Minimum optical phonon frequency, elastic constant C44 and Young's modulus for crystals that contain magnesium

For 15 crystals that contain magnesium we ran LDA calculations in GPAW. The table shows the resulting minimum optical phonon frequency, elastic constant C44 and Young's modulus.

| crystal | min. optical phonon at Γ (cm⁻¹) | C44 (GPa) | Young's modulus (GPa) |
|---|---|---|---|
| MgHgS2 (P-4m2) | 54.6 | 25 | 46.60 |
| MgHg2Te3 (P3m1) | 20.5 | 11 | 36.62 |
| Mg2PI (R-3m) | 23.7 | 18 | 72.58 |
| CsRbMgSe2 (P-4m2) | 51.6 | 11 | 28.93 |
| BaMg2Bi2 (P-3m1) | 52.4 | 27 | 59.90 |
| MgHgSe2 (P-4m2) | 37.0 | 22 | 40.81 |
| MgCuPdSn (F-43m) | 93.8 | 66 | 87.55 |
| MgAgPdSn (F-43m) | 85.8 | 58 | 75.20 |
| Li3Mg (Fm-3m) | 226.7 | 16 | 19.21 |
| MgS (wurtzite) | 84.6 | 18 | 49.75 |
| LiMgAgSn (F-43m) | 119.9 | 50 | 56.81 |
| Mg3ZnSe4 (P4/mmm) | −31.8 | 46 | 116.94 |
| Mg2SiSnN4 (I-4) | 230.4 | 129 | 205.85 |
| Mg2Ge (antifluorite) | 221.6 | 45 | 107.20 |
| LiMgRhSn (F-43m) | 152.3 | 78 | 127.48 |

Crystals with a higher elastic constant C44 tend to have a higher Young's modulus as well, though not in every case. Compare MgHgS2 with Mg2PI: MgHgS2 has a higher elastic constant C44 (25 GPa versus 18 GPa), and still its Young's modulus of 46.60 GPa is lower than the 72.58 GPa of Mg2PI. We see the same kind of exception with MgCuPdSn and Mg3ZnSe4. With 66 GPa, MgCuPdSn has a higher elastic constant C44 than Mg3ZnSe4 at 46 GPa, but MgCuPdSn has a Young's modulus of 87.55 GPa, which is lower than the 116.94 GPa found for Mg3ZnSe4. The 5 crystals that contain tin have a mean elastic constant C44 of 76 GPa. For the others the mean is 24 GPa.

Negative values in this phonon table are the usual way of writing imaginary frequencies. If you see one, the structure is not stable as it stands.